Net spin moment per atom and degree of spin polarisation near the Fermi level of crystals that contain oxygen

This entry holds the net spin moment per atom and degree of spin polarisation near the Fermi level of 16 crystals that contain oxygen, as calculated with revPBE in GPAW. The crystal structures had been relaxed with PBEsol before these calculations. The mean atomic mass is fixed by the formula and is not an output of the calculations.

| crystal | structure | net moment per atom (μB) | mean atomic mass (u) | degree of spin polarisation (%) |
|---|---|---|---|---|
| La2MnAlO6 | C2/m | 0.40 | 45.57 | 100.0 |
| BaFe2PbO6 | P4/mmm | 0.71 | 55.22 | 16.6 |
| AlCoO3 | cubic perovskite | 0.13 | 26.78 | 63.1 |
| Ce2O3 | P-3m1 | 0.40 | 65.65 | 96.8 |
| VAlO3 | R-3 | 0.40 | 25.18 | 100.0 |
| YTiAl2O6 | P4/mmm | 0.10 | 28.67 | 100.0 |
| HfVO4 | P4/mmm | 0.17 | 48.90 | 100.0 |
| BaSrMn2O5 | Pmmm | 0.78 | 46.09 | 35.9 |
| TiTaO4 | Cmmm | 0.11 | 48.80 | 49.8 |
| NbRuO4 | Cmmm | 0.06 | 43.00 | 22.1 |
| LaTiO3 | P3m1 | 0.20 | 46.95 | 98.9 |
| BaZrFe2O6 | P4/mmm | 0.52 | 43.62 | 63.3 |
| InCoO3 | cubic perovskite | 0.24 | 44.35 | 68.0 |
| TiFe2BiO6 | R3 | 0.01 | 46.45 | 20.0 |
| Fe3SbO6 | R3 | 0.39 | 38.53 | 21.6 |
| FeO | P4_2/mmc | 0.99 | 35.92 | 68.7 |

In this table I see no clear relation between mean atomic mass and degree of spin polarisation near the Fermi level.